## Table: densities of states near the Fermi level, crystals of space group Pnnm

Calculated densities of states near the Fermi level for 17 crystals of space group Pnnm (r2SCAN, VASP). Before these runs the structures were relaxed with a different method, PBE. Unlike the other columns, the mean atomic mass follows from the formula alone.

| crystal | DOS within 0.2 eV of the Fermi level (states/eV per atom) | mean atomic mass (u) |
|---|---|---|
| FeB4 | 0.319 | 20 |
| RuB4 | 0.219 | 29 |
| ZrMoN2 | 0.446 | 54 |
| RuMoN2 | 0.720 | 56 |
| SiGe2 | 0.301 | 58 |
| NiAs2 | 0.390 | 70 |
| CoAs2 | 0.294 | 70 |
| CoSe2 | 0.283 | 72 |
| CuSe2 | 0.488 | 74 |
| TaMoN2 | 0.440 | 76 |
| AgAs2 | 0.236 | 86 |
| Ge2Sn | 0.448 | 88 |
| CoNiSn2 | 0.567 | 89 |
| FeSb2 | 0.399 | 100 |
| NiSb2 | 0.400 | 101 |
| CoSb2 | 0.294 | 101 |
| PtGe2 | 0.352 | 113 |

The mean atomic mass does not follow the density of states near the Fermi level in any obvious way across these crystals. Averaged over the 3 crystals that contain molybdenum, the density of states near the Fermi level is 0.535 states/eV per atom. The remaining crystals average 0.356 states/eV per atom.